Crystals of two elements: calculated volume per atom and density

Using VASP 6.6.1 at the PBE level, we have calculated the volume per atom and density of 14 crystals of two elements. The results are collected in the table below. Values of the mean atomic mass are derived from the formula rather than from the calculations.

```
crystal               mean atomic mass (u)  volume per atom (Å³)  density (g/cm³)
YRe3 (Pmm2)                          161.9                  17.4            15.44
BaW (P3_221)                         160.6                  27.6             9.66
Ta2Ru (antifluorite)                 154.3                  19.5            13.13
WTe4 (F-43m)                         138.8                  33.1             6.97
SiPb (wurtzite)                      117.6                  30.9             6.32
Sr4Ir (Pm-3m)                        108.5                  43.1             4.18
Y3N (I4/mmm)                          70.2                  23.9             4.87
Mn3P2 (Pm-3m)                         45.4                  15.8             4.75
Zr3B5 (Pm-3m)                         41.0                  13.9             4.91
NbAl6 (Pm-3m)                         36.4                  33.3             1.81
MoH3 (Pmm2)                           24.7                   6.1             6.69
ZrH5 (C2/m)                           16.0                   6.3             4.22
NaH (C2/m)                            12.0                  14.2             1.40
NaH2 (Cmcm)                            8.3                  18.1             0.76
```

YRe3 shows the highest density of the set (15.44 g/cm³). At the other end lies NaH2, with 0.76 g/cm³. On the whole, the data show a positive tendency, with a higher mean atomic mass mostly found alongside a higher density. One exception is MoH3 relative to Sr4Ir. The density is 6.69 g/cm³ for MoH3 and 4.18 g/cm³ for Sr4Ir, but the mean atomic mass of MoH3, 24.7 u, is lower than the 108.5 u of Sr4Ir. The atoms of Sr4Ir take up more room than those of MoH3 (43.1 Å³ against 6.1 Å³ per atom), and this accounts for its lower density in spite of their greater mass. Sr4Ir and ZrH5 have nearly the same density (4.18 g/cm³ and 4.22 g/cm³) but clearly different values of the mean atomic mass (108.5 u and 16.0 u). The 4 crystals that contain hydrogen have a mean density of 3.27 g/cm³, compared with 7.20 g/cm³ for the remainder.